# Crystals of three elements: effective hole mass and effective electron mass

These are calculated values, not measured ones: effective hole mass and effective electron mass for 13 crystals of three elements, computed with GLLB-SC using GPAW. These runs start from structures that had already been relaxed with rev-vdW-DF2.

| crystal | hole mass (mₑ) | electron mass (mₑ) |
|---|---|---|
| CdSnBr4 (C2/m) | 1.29 | 0.7 |
| Ge4Se3S (R3m) | 0.11 | 0.3 |
| CaSnCl4 (P4/nmm) | 3.20 | 0.7 |
| ZrPtS4 (P-3m1) | 0.90 | 0.6 |
| CdSnO2 (Aem2) | 1.08 | 1.0 |
| Ge2NF (Pmn2_1) | 0.77 | 0.3 |
| Mg3GeO4 (Cm) | 2.61 | 0.6 |
| GeSnSe2 (Pmc2_1) | 0.40 | 0.3 |
| W2Te3Se (P-3m1) | 0.64 | 0.5 |
| Ge2Sb2Te5 (P-3m1) | 0.05 | 0.1 |
| WMoTe4 (P-3m1) | 0.54 | 0.5 |
| Ge2SeS (P2_1/m) | 0.52 | 0.3 |
| PtSn3Se8 (C2/m) | 0.31 | 0.4 |

There is a tendency for the effective electron mass to be larger where the effective hole mass is larger. Ge2NF and PtSn3Se8 go against this: the effective hole mass of Ge2NF is larger (0.77 mₑ against 0.31 mₑ), yet its effective electron mass is smaller (0.3 mₑ against 0.4 mₑ). The same happens with Mg3GeO4 and CdSnO2. Although Mg3GeO4 has the larger effective hole mass, 2.61 mₑ against 1.08 mₑ, its effective electron mass of 0.6 mₑ is smaller than that of CdSnO2, which is 1.0 mₑ. The effective hole mass ranges from 0.05 mₑ for Ge2Sb2Te5 up to 3.20 mₑ for CaSnCl4. The mean effective hole mass is 0.40 mₑ among the 5 crystals that contain selenium and 1.30 mₑ among the others.